# Point defects in crystals that contain arsenic, calculated density of states near the Fermi level and defect formation energy

For 8 point defects in crystals that contain arsenic, the density of states near the Fermi level and defect formation energy were calculated with PBEsol using VASP. The results are given below.

| crystal | crystal structure | defect | DOS within 0.4 eV of the Fermi level (states/eV per atom) | defect formation energy (eV) |
|---|---|---|---|---|
| Li2Mg3As2Se | P4/mmm | As vacancy, cell of 31 atoms | 0.15 | 1.50 |
| AlGaAsN | P3m1 | Al vacancy, cell of 35 atoms | 0.12 | 0.67 |
| GaBAsP | P3m1 | P-on-B antisite, cell of 36 atoms | 0.16 | 0.83 |
| RbCd4As3 | R-3m | Cd vacancy (3-fold site), cell of 31 atoms | 0.23 | 1.82 |
| YAs | rock salt | Y interstitial, cell of 33 atoms | 0.21 | 3.85 |
| In3AsPN | P3m1 | N vacancy, cell of 23 atoms | 0.20 | 0.08 |
| Nb4AsP3 | Pmm2 | P vacancy (site 3 of 3), cell of 31 atoms | 0.37 | 4.49 |
| ScIrAs | P-62m | Ir interstitial, cell of 28 atoms | 0.44 | 3.48 |

The Ir interstitial in ScIrAs shows the highest density of states near the Fermi level, 0.44 states/eV per atom, while the Al vacancy in AlGaAsN shows the lowest density of states near the Fermi level, 0.12 states/eV per atom. Where the defect formation energy is higher, the density of states near the Fermi level is usually higher as well. The As vacancy in Li2Mg3As2Se and the N vacancy in In3AsPN run against this tendency: the As vacancy in Li2Mg3As2Se has the higher defect formation energy (1.50 eV against 0.08 eV), yet its density of states near the Fermi level is lower (0.15 states/eV per atom against 0.20 states/eV per atom). Only neutral defects are treated, and atoms removed or added are taken from or given to the pure elements.